I ran PET-OMAD-S calculations in UPET for 9 crystals of space group P6/mmm. The table gives their mean nearest-neighbour distances. Unlike the other columns, the mean atomic mass is fixed by the formula.

| crystal | mean atomic mass (u) | mean nearest-neighbour distance (Å) |
|---|---|---|
| MoSeO6 | 33.86 | 1.836 |
| KAs4ClO6 | 39.19 | 2.082 |
| KAs4BrO6 | 42.89 | 2.087 |
| ReSeO6 | 45.15 | 1.857 |
| BaLaSi4 | 64.76 | 2.695 |
| LaYRu6B4 | 73.12 | 2.309 |
| NbGa2 | 77.45 | 2.630 |
| SrAu5 | 178.75 | 2.868 |
| BaAu5 | 187.03 | 2.881 |

The mean nearest-neighbour distance ranges from 1.836 Å for MoSeO6 to 2.881 Å for BaAu5. Crystals with a higher mean atomic mass mostly have a larger mean nearest-neighbour distance as well. It is a tendency, not a strict rule. ReSeO6 and KAs4ClO6 go against this. ReSeO6 has the higher mean atomic mass, 45.15 u against 39.19 u. Yet its mean nearest-neighbour distance is smaller, 1.857 Å against 2.082 Å.